# Crystals that contain sulfur compared by mean nearest-neighbour distance, density and minimum direct gap

The table lists the mean nearest-neighbour distance, density and minimum direct gap of 8 crystals that contain sulfur, calculated with MS-PBEl in VASP 6.6.1.

| crystal | mean nearest-neighbour distance (Å) | density (g/cm³) | minimum direct gap (eV) |
|---|---|---|---|
| MgCdS2 (P4/mmm) | 2.6900 | 4.28 | 1.79 |
| KScS2 (R-3m) | 2.7764 | 2.58 | 2.98 |
| ZnS (wurtzite) | 2.3470 | 4.04 | 2.60 |
| NaScS2 (R-3m) | 2.6847 | 2.66 | 2.95 |
| ScInS2 (R-3m) | 2.7575 | 3.99 | 1.68 |
| ZnS (zinc blende) | 2.3576 | 4.01 | 2.48 |
| ZnCd3S4 (P-43m) | 2.4484 | 4.50 | 1.63 |
| GaCuS2 (I-42d) | 2.3076 | 4.33 | 1.01 |

KScS2 has the largest minimum direct gap in the table (2.98 eV). The smallest minimum direct gap is found for GaCuS2 (1.01 eV). There is a general tendency for the minimum direct gap to be smaller where the density is higher. ZnS (wurtzite) and ScInS2 run against this tendency. Although the density of ZnS (wurtzite) is higher, 4.04 g/cm³ as against 3.99 g/cm³, its minimum direct gap (2.60 eV) is larger than that of ScInS2 (1.68 eV). Of the crystals in the table, 3 contain scandium. Their mean minimum direct gap is 2.54 eV, against 1.90 eV for the remaining crystals.